# Table: density and volume per atom of crystals with the rutile structure

The table lists density and volume per atom for 12 crystals with the rutile structure, calculated with LDA in VASP 6.6.1. Mean atomic mass comes from the formula alone, not from the calculations.

```
crystal  mean atomic mass (u)  density (g/cm³)  volume per atom (Å³)
VO2                        28              4.9                  9.32
CO2                        15              2.1                 11.75
MnO2                       29              5.6                  8.61
MgF2                       21              3.4                 10.23
PtSe2                     118              9.3                 21.11
HfN2                       69              8.7                 13.07
IrO2                       75             11.9                 10.39
MnF2                       31              4.2                 12.36
CaCl2                      37              2.3                 26.50
MgH2                        9              1.5                  9.64
SnO2                       50              7.0                 11.90
SnSe2                      92              5.7                 26.73
```

The volume per atom spans 8.61 Å³ (MnO2) to 26.73 Å³ (SnSe2). Where the mean atomic mass is higher, the volume per atom is larger in most cases.

The comparison between MnO2 and CO2 breaks the pattern. The mean atomic mass is 29 u for MnO2 and 15 u for CO2, but the volume per atom of MnO2, 8.61 Å³, is smaller than the 11.75 Å³ found for CO2. The mean volume per atom is 10.39 Å³ among the 5 crystals that contain oxygen and 17.09 Å³ among the rest.